Using VASP with PBEsol, the density and mean nearest-neighbour distance were calculated for 14 crystals of two elements. The table below shows what came out. Unlike the other columns, the mean atomic mass needs no calculation of this kind. We can work it out from the formula alone.

```
crystal,mean atomic mass (u),density (g/cm³),mean nearest-neighbour distance (Å)
ZrAl2 (cubic Laves),48.40,4.63,2.7922
SnO2 (Pbcn),50.24,6.97,2.0429
MnFe (P4/nmm),55.39,8.60,2.3820
SiGe3 (P-6m2),61.49,4.65,2.4121
RuSi (zinc blende),64.58,5.89,2.2780
Co3Ag (Imm2),71.17,9.83,2.4264
Cu2Rh (I4/mmm),76.67,10.43,2.5385
Mn2Sb (P4/nmm),77.21,8.28,2.6146
BiO2 (P4_2/mnm),80.33,8.69,2.2218
GaAg (R-3m),88.80,8.90,2.7899
In6Te7 (P2_1/m),121.70,6.70,2.9306
NbW (P2_1/m),138.37,13.98,2.7523
CdPb (WC type),159.81,10.09,3.2903
LiAu8 (I4/mmm),175.86,17.69,2.8144
```

There is a tendency in the table: where the mean atomic mass is higher, the density is usually higher as well. It is a tendency, not a strict law, so some crystals may not follow it. One exception is given by In6Te7 and Co3Ag, with values of mean atomic mass of 121.70 u and 71.17 u and values of density of 6.70 g/cm³ and 9.83 g/cm³. Here the crystal with the higher mean atomic mass, In6Te7, has the lower density.

Why is In6Te7 the less dense of the two, even though its atoms are heavier? The answer is the room they take up. The volume per atom is 30.2 Å³ for In6Te7, against 12.0 Å³ for Co3Ag. Density is the mean atomic mass divided by the volume per atom, so the extra room more than makes up for the heavier atoms. The crystal with the highest density is LiAu8 (17.69 g/cm³), and the one with the lowest density is ZrAl2 (4.63 g/cm³).